Below are the static permittivity, electronic permittivity, volume per atom and maximum zone-centre phonon frequency without LO shift of 17 crystals that contain barium. All values come from calculations with PBE in Quantum ESPRESSO 7.5.

```
crystal,structure,static relative permittivity,electronic relative permittivity,volume per atom (Å³),"max. phonon at Γ, no LO shift (cm⁻¹)"
BaSr3F8,Pm-3m,8.3,2.3,17.69,344.0
BaI2,fluorite,9.4,3.8,48.59,73.1
BaHCl,P4/nmm,9.7,3.6,23.76,860.1
BaSb2O6,P-31m,10.4,3.5,16.47,615.3
Ba3CaCl8,Pm-3m,10.8,2.9,31.58,195.6
BaH2,fluorite,11.1,3.7,21.25,742.4
BaNa2MgP2O8,P-3,11.2,2.8,12.65,1076.2
Ba3CdF8,Pm-3m,11.8,2.5,18.71,325.8
BaCdF4,P4/mmm,12.6,2.6,16.97,353.8
BaTe,rock salt,13.2,6.0,44.18,88.7
Ba2CaTeO6,I4/m,19.8,4.0,15.38,691.7
Ba2ZrSnO6,P4/mmm,32.0,4.7,14.86,714.4
Ba2HfTiO6,Amm2,36.0,4.9,14.29,684.4
BaTi2PbO6,I4mm,36.8,5.6,14.24,790.0
Ba2YTaO6,Fm-3m,56.4,4.6,15.40,787.2
Ba2ScNbO6,Fm-3m,64.5,5.2,14.28,759.1
Ba2ZrTiO6,Fm-3m,403.7,5.6,14.04,744.2
```

On the whole, the static permittivity and the electronic permittivity rise together: where the static permittivity is higher, the electronic permittivity is mostly higher too. The trend does not hold for Ba3CdF8 and BaI2. Although Ba3CdF8 has the higher static permittivity, 11.8 compared with 9.4, its electronic permittivity of 2.5 is lower than that of BaI2, 3.8.

The comparison of Ba2YTaO6 with BaTe shows the same kind of departure. Although Ba2YTaO6 has a higher static permittivity than BaTe (56.4 versus 13.2), its electronic permittivity is lower, 4.6 as opposed to 6.0. Among the crystals, 3 contain fluorine. Their mean electronic permittivity is 2.5, while the other crystals have a mean of 4.3.